Using PBE in VASP, the volume per atom, Young's modulus and elastic constant C11 were calculated for 21 crystals of space group Pm-3m, and these values make up the table below.

```
crystal,volume per atom (Å³),Young's modulus (GPa),C11 (GPa)
BaCa3S,39.087,22.6,34
La3AlGe,37.493,51.2,97
Na3TlTe3,35.927,15.0,44
BaCd3Te4,33.914,31.7,62
Li3TlTe3,31.215,26.1,52
La3InN,27.138,104.7,127
K8SeO3,26.701,17.7,48
Sc3GaGe,25.285,90.5,167
ScSn3As4,23.700,98.8,161
Ca3SnO,22.795,107.0,107
Ca3PF3,21.293,81.6,108
Zr4C3N,12.832,415.7,483
ZrHf3N4,11.776,389.6,572
Ni3HgC,11.717,160.0,299
BaB6,11.188,300.4,382
Sc3TiN4,10.963,405.3,439
Nb4CN3,10.903,391.1,629
Ga3InN4,10.747,287.9,278
LiNi3C,10.605,137.8,312
SrB6,10.574,265.4,414
CeB6,9.966,288.8,483
```

At 415.7 GPa, the Young's modulus of Zr4C3N is the highest in the table, whereas Na3TlTe3 has the lowest Young's modulus, with 15.0 GPa. Crystals with a higher elastic constant C11 tend to have a higher Young's modulus as well, although this is a general tendency and not a strict rule. Not all crystals fit this pattern, as the case of Sc3GaGe and Ca3SnO shows: the elastic constant C11 of Sc3GaGe is higher (167 GPa against 107 GPa), while its Young's modulus is lower (90.5 GPa against 107.0 GPa). A mean Young's modulus of 332.4 GPa is found for the 6 crystals that contain nitrogen, against 113.0 GPa for all the others. Volumes calculated with PBE are usually a little larger than measured ones, which makes the densities slightly too low.